For 13 crystals of space group C222, I calculated the minimum direct gap, formation energy and effective hole mass with r2SCAN in VASP. The results are in the table below. Unlike the other columns, the mean atomic mass is taken from the formula rather than from the calculations.

<table>
<tr><th>crystal</th><th>minimum direct gap (eV)</th><th>formation energy (eV/atom)</th><th>hole mass (mₑ)</th><th>mean atomic mass (u)</th></tr>
<tr><td>Si2SnO6</td><td>3.99</td><td>−2.4922</td><td>1.954</td><td>30</td></tr>
<tr><td>Y2Sc5AlN8</td><td>0.58</td><td>−1.9307</td><td>0.359</td><td>34</td></tr>
<tr><td>Y2Sc5InN8</td><td>0.89</td><td>−1.8275</td><td>0.402</td><td>39</td></tr>
<tr><td>Y2Sc5GaN8</td><td>0.75</td><td>−1.8128</td><td>0.371</td><td>37</td></tr>
<tr><td>Ge3Sn9O16</td><td>1.83</td><td>−1.5759</td><td>1.293</td><td>55</td></tr>
<tr><td>Zn6Te4SeS</td><td>1.58</td><td>−0.6471</td><td>0.252</td><td>84</td></tr>
<tr><td>Al5InAs6</td><td>1.85</td><td>−0.5867</td><td>0.249</td><td>58</td></tr>
<tr><td>ZnBeCd3Te4Se</td><td>1.40</td><td>−0.5526</td><td>0.260</td><td>100</td></tr>
<tr><td>Ga4Cu2AsPSe4</td><td>0.36</td><td>−0.5371</td><td>0.179</td><td>69</td></tr>
<tr><td>ZnCd3HgTe4Se</td><td>0.74</td><td>−0.5155</td><td>0.166</td><td>119</td></tr>
<tr><td>Ga6SbAsP4</td><td>1.15</td><td>−0.4211</td><td>0.180</td><td>62</td></tr>
<tr><td>In6AsP5</td><td>0.87</td><td>−0.3726</td><td>0.144</td><td>77</td></tr>
<tr><td>ZnBe2H6</td><td>6.06</td><td>0.0004</td><td>1.115</td><td>10</td></tr>
</table>

Of the crystals in the table, Si2SnO6 has the largest effective hole mass, at 1.954 mₑ, and In6AsP5 has the smallest effective hole mass, at 0.144 mₑ. The mean atomic mass and the effective hole mass tend to move in opposite directions: crystals with a higher mean atomic mass mostly show a smaller effective hole mass. For Ge3Sn9O16 and Y2Sc5AlN8 the tendency is reversed. The mean atomic mass is 55 u for Ge3Sn9O16 and 34 u for Y2Sc5AlN8, while the effective hole mass is 1.293 mₑ and 0.359 mₑ, so that the effective hole mass of Ge3Sn9O16 is larger despite its higher mean atomic mass. Likewise, ZnBeCd3Te4Se has a higher mean atomic mass than Ga4Cu2AsPSe4, at 100 u against 69 u, but a larger effective hole mass, at 0.260 mₑ against 0.179 mₑ. Down the group, the effective hole mass becomes larger at each step, as the series Y2Sc5AlN8 0.359 mₑ, Y2Sc5GaN8 0.371 mₑ, Y2Sc5InN8 0.402 mₑ shows. Of the crystals in the table, 4 contain arsenic. Their mean effective hole mass is 0.188 mₑ, while that of the others is 0.686 mₑ.